## Crystals of three elements: minimum direct gaps

I run PBEsol calculations in ABINIT 10.8.3 for 9 crystals of three elements, and the table shows the resulting minimum direct gaps. For the structures, I rely on relaxations done with PBE+D3(BJ) before the present calculations. No calculation goes into the mean atomic mass. The formula fixes it.

```
crystal  structure  mean atomic mass (u)  minimum direct gap (eV)
KNbCl6       F-43m                    43                    2.021
WMoS4        P-6m2                    68                    1.552
SnSeS         P3m1                    77                    1.096
TaIrS4      Pmn2_1                    84                    0.269
AlBN2        P-6m2                    16                    3.016
Ga3InS4       P3m1                    57                    1.117
WMoTe4          Cm                   132                    0.924
Mo4Se7S       P3m1                    81                    1.005
Al2SeS       P-6m2                    41                    2.240
```

As a rule, though not a strict one, a crystal with a larger minimum direct gap has a lower mean atomic mass. WMoS4 and Ga3InS4 go against this: WMoS4 has the larger minimum direct gap (1.552 eV against 1.117 eV), yet its mean atomic mass is higher, 68 u against 57 u. The minimum direct gap is largest for AlBN2, at 3.016 eV, and smallest for TaIrS4, at 0.269 eV.